For 11 crystals of the Cu3Au type that contain iridium, the lattice parameter a and density given below were calculated with PBE using VASP 6.6.1. Mean atomic mass is fixed by the formula and needs no calculation.

| crystal | a (Å) | mean atomic mass (u) | density (g/cm³) |
|---|---|---|---|
| Rb3Ir | 5.368 | 112.16 | 4.82 |
| Sr3Ir | 5.029 | 113.77 | 5.94 |
| Y3Ir | 4.595 | 114.73 | 7.85 |
| KIr3 | 4.079 | 153.94 | 15.06 |
| RbIr3 | 4.161 | 165.53 | 15.26 |
| CsIr3 | 4.203 | 177.39 | 15.87 |
| ZrIr3 | 3.977 | 166.97 | 17.63 |
| NbIr3 | 3.922 | 167.39 | 18.43 |
| VIr3 | 3.836 | 156.90 | 18.46 |
| Ir3B | 3.748 | 146.87 | 18.53 |
| HfIr3 | 3.964 | 188.79 | 20.13 |

The highest density, 20.13 g/cm³, belongs to HfIr3, the lowest, 4.82 g/cm³, to Rb3Ir. Crystals with a larger lattice parameter a generally have a lower density. The tendency does not hold for CsIr3 and KIr3: the lattice parameter a of CsIr3 is larger (4.203 Å against 4.079 Å), while its density is higher (15.87 g/cm³ against 15.06 g/cm³). A second deviation occurs between HfIr3 and VIr3, where the larger lattice parameter a belongs to HfIr3 (3.964 Å against 3.836 Å) but the density of HfIr3, 20.13 g/cm³, is higher than that of VIr3, 18.46 g/cm³. In the series KIr3 15.06 g/cm³, RbIr3 15.26 g/cm³, CsIr3 15.87 g/cm³, where one element moves down a group of the periodic table, the density rises at each step.